## Calculated maximum gap near the Fermi level, distance to the site's neighbours, substitution energy and change in volume per atom for point defects in crystals that contain indium

The table below lists the maximum gap near the Fermi level, distance to the site's neighbours, substitution energy and change in volume per atom of 20 point defects in crystals that contain indium, all calculated with r2SCAN+D3(BJ) in the unnamed code.

```
crystal       crystal structure                      defect  max. gap near the Fermi level (eV)  mean distance to neighbours (Å)  substitution energy (eV)  change in volume (%)
CuInS2                    I-42d  Li-doped, cell of 32 atoms                                0.56                            2.374                      -2.0                   0.7
GaIn3TeSe3                 P3m1   S-doped, cell of 32 atoms                                0.65                            2.518                      -0.9                  -1.6
Y3Al2GaIn2N8                 Cm  Zr-doped, cell of 32 atoms                                1.44                            2.248                       0.0                  -1.7
Ga3InCu4O8                 P2/m  Zn-doped, cell of 32 atoms                                0.66                            1.917                       0.4                   1.2
Mg2InSbN4                Pmn2_1  Ge-doped, cell of 32 atoms                                1.62                            1.870                       0.6                  -1.5
In2Ag2Se3S                   C2  Cl-doped, cell of 32 atoms                                0.51                            2.795                       0.7                   2.2
GaIn3AsP3                    Cm  Zn-doped, cell of 32 atoms                                0.97                            2.393                       0.8                  -1.7
GaIn3Te2Se2                P3m1  Cd-doped, cell of 32 atoms                                0.67                            2.786                       0.8                  -1.1
YSc2In2N5                   R3m  Ti-doped, cell of 40 atoms                                1.26                            2.221                       0.9                  -2.0
GaInTeSe                    R3m  Bi-doped, cell of 28 atoms                                0.67                            2.688                       1.5                  -0.5
InSe                   P6_3/mmc  As-doped, cell of 32 atoms                                0.53                            2.582                       1.8                  -0.4
GaIn2Se3                     P1  Ge-doped, cell of 36 atoms                                0.60                            2.582                       1.8                   0.3
In2SeS                      R3m  As-doped, cell of 32 atoms                                0.61                            2.579                       1.9                   0.2
InAs                zinc blende  Ru-doped, cell of 32 atoms                                0.40                            2.373                       2.2                  -1.5
MgInAg2F7                  Imma  Tl-doped, cell of 44 atoms                                1.44                            2.171                       3.3                   0.7
Sc2GaIn2N5                   Cm   C-doped, cell of 30 atoms                                1.63                            2.276                       3.4                   0.9
AlIn3N4                      Pm  Zn-doped, cell of 32 atoms                                0.76                            2.076                       4.3                   0.9
GaInO3                 P6_3/mmc  Hg-doped, cell of 40 atoms                                1.30                            2.274                       5.2                   0.8
AlInO3                 P6_3/mmc  Ge-doped, cell of 30 atoms                                2.48                            1.917                       5.7                   2.1
In2Si2O7                  Fd-3m  As-doped, cell of 44 atoms                                1.06                            2.345                       9.7                   5.0
```

No crystal in the table exceeds Ge-doped AlInO3 in maximum gap near the Fermi level (2.48 eV), and none falls below Ru-doped InAs (0.40 eV). Crystals with a larger maximum gap near the Fermi level mostly have a smaller distance to the site's neighbours, although this is a tendency rather than a strict rule.

The tendency does not hold for Cd-doped GaIn3Te2Se2 and Ru-doped InAs. The maximum gap near the Fermi level of Cd-doped GaIn3Te2Se2 is larger, 0.67 eV against 0.40 eV, but its distance to the site's neighbours, 2.786 Å, is larger than that of Ru-doped InAs, 2.373 Å. C-doped Sc2GaIn2N5 and Zn-doped Ga3InCu4O8 likewise do not follow the pattern, because C-doped Sc2GaIn2N5 combines the larger maximum gap near the Fermi level (1.63 eV versus 0.66 eV) with a distance to the site's neighbours that is larger (2.276 Å versus 1.917 Å).

These are neutral defects. The energies assume that atoms are exchanged with the pure elements.